Density and volume per atom of crystals of space group P-4m2 that contain nitrogen

The table lists density and volume per atom for 11 crystals of space group P-4m2 that contain nitrogen, calculated with PBE in GPAW. Mean atomic masses are listed for reference. They follow from the formula alone.

```
crystal,density (g/cm³),mean atomic mass (u),volume per atom (Å³)
KCuTeN2,4.32,52,19.85
KCuMoN2,4.51,45,16.69
B2AsN,4.75,28,9.66
Cu2NCl,4.86,44,15.10
Y2AlInN4,5.14,47,15.16
Ga2AsN,5.46,57,17.37
Cu2BrN,5.48,55,16.74
Cu2NF,5.49,40,12.12
Cu2IN,5.54,67,20.09
InBN2,6.29,38,10.15
Mn3AgN,7.63,57,12.49
```

Crystals with a higher mean atomic mass mostly have a larger volume per atom as well. Compare Mn3AgN with KCuMoN2. With 57 u, Mn3AgN has a higher mean atomic mass than KCuMoN2 (45 u), and still its volume per atom of 12.49 Å³ is smaller than that of KCuMoN2, which is 16.69 Å³.

Of all entries, Cu2IN has the largest volume per atom (20.09 Å³) and B2AsN the smallest volume per atom (9.66 Å³). A mean volume per atom of 16.77 Å³ holds for the 6 crystals that contain copper, compared with 12.97 Å³ for the others.

Calculations of this kind do not show whether all of these crystals can be made, and some of them exist only on paper.